### Calculated distance to the site's neighbours and change in volume per atom of palladium-doped crystals

Calculations with EAM in LAMMPS gave the distance to the site's neighbours and change in volume per atom listed here for 10 palladium-doped crystals.

```
crystal   crystal structure                      defect  mean distance to neighbours (Å)  change in volume (%)
Ag                      fcc  Pd-doped, cell of 27 atoms                           2.8666                  −0.6
Au                      fcc  Pd-doped, cell of 27 atoms                           2.8697                  −0.5
Al3Ag                  Cmmm  Pd-doped, cell of 32 atoms                           2.8430                  −0.4
Pt                      hcp  Pd-doped, cell of 36 atoms                           2.7873                  −0.1
AlPt3            Cu3Au type  Pd-doped, cell of 32 atoms                           2.7719                  −0.1
NiPt                   R-3m  Pd-doped, cell of 32 atoms                           2.6285                   0.2
Fe3Ni13               P-6m2  Pd-doped, cell of 48 atoms                           2.5476                   0.8
Cu                      fcc  Pd-doped, cell of 27 atoms                           2.5829                   1.1
FeNi                   R-3m  Pd-doped, cell of 32 atoms                           2.5627                   1.2
FeCo4Ni4             I4/mmm  Pd-doped, cell of 27 atoms                           2.5451                   1.6
```

The smallest distance to the site's neighbours in the table belonged to Pd-doped FeCo4Ni4 (2.5451 Å), the largest to Pd-doped Au (2.8697 Å). Where the change in volume per atom was larger, the distance to the site's neighbours was usually smaller. One exception was Pd-doped Au: its change in volume per atom was larger than that of Pd-doped Ag (−0.5 % against −0.6 %), yet its distance to the site's neighbours was larger (2.8697 Å against 2.8666 Å).